Crystals of space group R3c: calculated minimum optical phonon frequency and band gap

For 12 crystals of space group R3c, the minimum optical phonon frequency and band gap given below were obtained from r2SCAN calculations performed with the unnamed code.

```json
[
  {"crystal": "MgSiO3", "min. optical phonon at Γ (cm⁻¹)": 283, "band gap (eV)": 6.443},
  {"crystal": "ScAlO3", "min. optical phonon at Γ (cm⁻¹)": 242, "band gap (eV)": 5.265},
  {"crystal": "ScGaO3", "min. optical phonon at Γ (cm⁻¹)": 175, "band gap (eV)": 4.667},
  {"crystal": "AlInO3", "min. optical phonon at Γ (cm⁻¹)": 151, "band gap (eV)": 3.138},
  {"crystal": "ScInO3", "min. optical phonon at Γ (cm⁻¹)": 145, "band gap (eV)": 3.507},
  {"crystal": "LiTaO3", "min. optical phonon at Γ (cm⁻¹)": 144, "band gap (eV)": 4.361},
  {"crystal": "ZnSnO3", "min. optical phonon at Γ (cm⁻¹)": 110, "band gap (eV)": 1.999},
  {"crystal": "CaTiO3", "min. optical phonon at Γ (cm⁻¹)": 107, "band gap (eV)": 3.223},
  {"crystal": "NaTaS3", "min. optical phonon at Γ (cm⁻¹)": 70, "band gap (eV)": 1.318},
  {"crystal": "TaAgS3", "min. optical phonon at Γ (cm⁻¹)": 38, "band gap (eV)": 0.832},
  {"crystal": "Ag3AsO4", "min. optical phonon at Γ (cm⁻¹)": 29, "band gap (eV)": 0.437},
  {"crystal": "Ag3SbS3", "min. optical phonon at Γ (cm⁻¹)": 15, "band gap (eV)": 1.119}
]
```

- Crystals with a higher minimum optical phonon frequency tend to have a larger band gap as well.
- Not all crystals follow this pattern. The minimum optical phonon frequency is higher for AlInO3 (151 cm⁻¹) than for LiTaO3 (144 cm⁻¹), whereas the band gap of AlInO3 (3.138 eV) is smaller than that of LiTaO3 (4.361 eV).
- The minimum optical phonon frequency is highest for MgSiO3 (283 cm⁻¹) and lowest for Ag3SbS3 (15 cm⁻¹).